Band gaps of crystals that contain chlorine, calculated values

The following table reports calculated band gaps for 12 crystals that contain chlorine. The calculations were made with rev-vdW-DF2, and CP2K was used throughout. The crystal structures had previously been relaxed with PBE+D3(BJ), and these calculations were made on the relaxed structures. It should be understood that the mean atomic mass follows from the formula and is not a calculated result. Some of these crystals exist only on paper, and calculations of this type do not indicate whether all of them can be produced.

| crystal | structure | band gap (eV) | mean atomic mass (u) |
|---|---|---|---|
| TaBi2SbCl2 | P-6m2 | 0.00 | 131.9 |
| AlPd3Bi2Cl2 | I-4m2 | 0.00 | 104.4 |
| AgBiPCl | Pmn2_1 | 0.66 | 95.8 |
| TaSbAs2Cl2 | P-6m2 | 0.00 | 87.2 |
| Hf2PS2Cl | Pm | 0.23 | 81.3 |
| In2PCl | R3m | 1.15 | 74.0 |
| TaSbP2Cl2 | P-6m2 | 0.00 | 72.6 |
| ZrPtP2Cl2 | Pm | 0.15 | 69.9 |
| ZrHfN2Cl2 | C2/m | 1.95 | 61.4 |
| HfTiN2Cl2 | Pmm2 | 1.01 | 54.2 |
| Sc2PBrCl2 | P2/m | 1.24 | 45.3 |
| Al2PBrCl2 | P2/m | 1.93 | 39.3 |

A tendency is apparent: the band gap is mostly smaller in those crystals where the mean atomic mass is higher. An exception is found in AgBiPCl and TaSbP2Cl2. The mean atomic mass of AgBiPCl is higher (95.8 u against 72.6 u), but its band gap, at 0.66 eV, is larger than that of TaSbP2Cl2, at 0.00 eV. In2PCl and TaSbP2Cl2 have nearly the same mean atomic mass (74.0 u and 72.6 u) but clearly different values of band gap (1.15 eV and 0.00 eV).